With r2SCAN in the unnamed plane-wave code, the maximum atomic spin moment and maximum gap near the Fermi level were calculated for 20 point defects in crystals that contain silicon, and the table collects the results. The crystal structures had been relaxed beforehand with PBEsol.

| crystal | crystal structure | defect | max. spin moment of an atom (μB) | max. gap near the Fermi level (eV) |
|---|---|---|---|---|
| Si3N4 | I-43d | N vacancy, cell of 55 atoms | 0.05 | 2.34 |
| ZrHf2Si3N8 | P1 | N vacancy (site 1 of 8), cell of 27 atoms | 0.06 | 0.71 |
| ZnSiN2 | R3m | Zn-on-N antisite (next to 3 Si and 1 Zn), cell of 28 atoms | 0.07 | 0.78 |
| Si2Ge3SnN8 | Pm | N vacancy (site 2 of 8), cell of 27 atoms | 0.08 | 0.59 |
| Si4SnC5 | Cm | C vacancy (site 3 of 5), cell of 29 atoms | 0.09 | 0.81 |
| Si2SnO6 | C2 | Al-doped, cell of 36 atoms | 0.16 | 3.93 |
| Mg2HfSiO6 | R3 | Mg-on-Si antisite, cell of 40 atoms | 0.17 | 5.54 |
| Si3CO8 | C2 | Al-doped, cell of 48 atoms | 0.17 | 6.37 |
| Si2CO6 | C2 | 25% Sb | 0.17 | 2.89 |
| TiSiO4 | P2 | Cl-doped, cell of 36 atoms | 0.28 | 3.48 |
| HfSiO4 | P2_1 | B-doped, cell of 24 atoms | 0.33 | 4.20 |
| Mg4SiGeO8 | I-4 | Mg vacancy, cell of 27 atoms | 0.34 | 4.24 |
| Hf2SiGeO8 | I-4m2 | Hf vacancy (site 2 of 2), cell of 47 atoms | 0.36 | 5.00 |
| SiGeSnN4 | Pm | 6.25% C | 0.46 | 1.44 |
| SiO2 | rutile | 12.5% N, +1% biaxial strain in the (001) plane | 0.61 | 3.69 |
| TiSiGeSnO8 | Imm2 | N-doped, cell of 36 atoms | 0.64 | 1.84 |
| Si2GeN4 | Pm | Si vacancy (site 2 of 4), cell of 41 atoms | 0.68 | 2.72 |
| SiGe5N8 | Pm | Ge vacancy (site 1 of 5), cell of 27 atoms | 0.68 | 1.33 |
| LuYSi2O7 | C2 | Si vacancy, cell of 32 atoms | 0.89 | 3.53 |
| TiNi4SiO8 | F-43m | Bi-doped, cell of 28 atoms | 1.64 | 1.85 |

In this table, the maximum gap near the Fermi level and the maximum atomic spin moment show no clear connection. N-doped TiSiGeSnO8 and Bi-doped TiNi4SiO8 have nearly the same maximum gap near the Fermi level, 1.84 eV and 1.85 eV, but clearly different values of maximum atomic spin moment, 0.64 μB and 1.64 μB. The maximum gap near the Fermi level ranges from 0.59 eV for the N vacancy in Si2Ge3SnN8 to 6.37 eV for Al-doped Si3CO8.